A computational survey of volume per atom and density in crystals that contain zirconium

The table lists the volume per atom and density of 9 crystals that contain zirconium, calculated at the PBEsol level with VASP. The mean atomic mass listed in the table is derived from the composition rather than from the calculations.

| crystal | mean atomic mass (u) | volume per atom (Å³) | density (g/cm³) |
|---|---|---|---|
| BaZrSi2 (Amm2) | 71 | 24.887 | 4.749 |
| ZrTiSe4 (P-4m2) | 76 | 21.982 | 5.728 |
| ZrHfW2Mo2 (Imm2) | 138 | 17.852 | 12.857 |
| Zr4AlInN2 (P-6m2) | 67 | 16.578 | 6.695 |
| ZrNbSi4 (Amm2) | 49 | 15.475 | 5.302 |
| Zr2TaC2N (I4/mmm) | 67 | 11.877 | 9.354 |
| ZrHfNbN3 (P-3m1) | 67 | 11.190 | 10.008 |
| Zr2NbGeO8 (P-4m2) | 40 | 10.792 | 6.103 |
| ZrHfMo2N4 (Pmm2) | 65 | 10.627 | 10.111 |

With some exceptions, the crystals with a larger volume per atom also show a higher mean atomic mass. One departure from the trend concerns BaZrSi2 and ZrHfW2Mo2: the volume per atom of BaZrSi2 is larger (24.887 Å³ versus 17.852 Å³), yet its mean atomic mass (71 u) is lower than that of ZrHfW2Mo2 (138 u). For the 4 entries that contain nitrogen, the mean volume per atom amounts to 12.568 Å³, as against 18.198 Å³ for the rest.